Table of densities of states near the Fermi level for crystals that contain palladium

For 13 crystals that contain palladium, the densities of states near the Fermi level were calculated with PBEsol in GPAW 26.7.0. The results are listed in the table below. The structures were not relaxed with the method used here but were obtained earlier with PBE. The mean atomic mass follows from the formula of each crystal and therefore does not depend on the calculations.

| crystal | structure | DOS within 0.2 eV of the Fermi level (states/eV per atom) | mean atomic mass (u) |
|---|---|---|---|
| PdIr | P-3m1 | 1.26 | 149.3 |
| Pd5Pt | Pmmm | 2.10 | 121.2 |
| NiPdSi2 | Pmn2_1 | 0.27 | 55.3 |
| Ni2Pd2SiGe3 | Pm | 0.33 | 72.0 |
| NiPdAs | P-62m | 0.69 | 80.0 |
| Ag3Pd | Cmmm | 0.33 | 107.5 |
| Co2PdPtGe2 | P-6m2 | 0.86 | 94.1 |
| PdPtGe2 | Pmn2_1 | 0.28 | 111.7 |
| NiPdSi2 | Pmc2_1 | 0.26 | 55.3 |
| AlPd | P2_13 | 0.26 | 66.7 |
| PdPtSiGe | Pmc2_1 | 0.28 | 100.6 |
| NiPdGe2 | P2_1/m | 0.34 | 77.6 |
| CoPdSi2 | Pmc2_1 | 0.29 | 55.4 |

As a rule, a higher mean atomic mass goes with a higher density of states near the Fermi level, though not in every case. The tendency does not hold for PdPtGe2 and NiPdGe2. The mean atomic mass of PdPtGe2, 111.7 u, is higher than that of NiPdGe2, 77.6 u, but its density of states near the Fermi level, 0.28 states/eV per atom, is lower than the 0.34 states/eV per atom of NiPdGe2.

Another exception is PdPtSiGe. Its mean atomic mass of 100.6 u is higher than the 72.0 u of Ni2Pd2SiGe3, yet its density of states near the Fermi level, 0.28 states/eV per atom, is lower than that of Ni2Pd2SiGe3 (0.33 states/eV per atom). The mean density of states near the Fermi level is 0.29 states/eV per atom for the 5 crystals that contain silicon and 0.77 states/eV per atom for all others.